# On the volume per atom and density of crystals of space group Cm

This table holds calculated volume per atom and density for 9 crystals of space group Cm, obtained with PBEsol in VASP.

| crystal | volume per atom (Å³) | density (g/cm³) |
|---|---|---|
| Al2InSb3 | 31.0 | 4.78 |
| AlGa4Sb4As | 27.5 | 5.25 |
| GaSn11 | 26.1 | 7.29 |
| Mg5HgSe5S | 26.0 | 3.99 |
| AlGa3Sb2As2 | 25.7 | 5.08 |
| In3BAs4 | 24.0 | 5.66 |
| MgCd2O3 | 14.7 | 5.58 |
| ZrTa2Nb3N6 | 10.6 | 10.61 |
| MnCr2CoB2 | 8.7 | 7.61 |

On the whole, the density fell as the volume per atom rose, though not in every case. This did not hold for AlGa4Sb4As and Mg5HgSe5S. AlGa4Sb4As had a larger volume per atom (27.5 Å³, against 26.0 Å³ for Mg5HgSe5S), and yet its density was higher: 5.25 g/cm³ against 3.99 g/cm³. The mean atomic mass was 86.8 u for AlGa4Sb4As and 62.4 u for Mg5HgSe5S. That difference explained why AlGa4Sb4As was the denser one even though its volume per atom was larger. Averaged over the 3 crystals that contain antimony, the density was 5.04 g/cm³, compared with 6.79 g/cm³ for the others.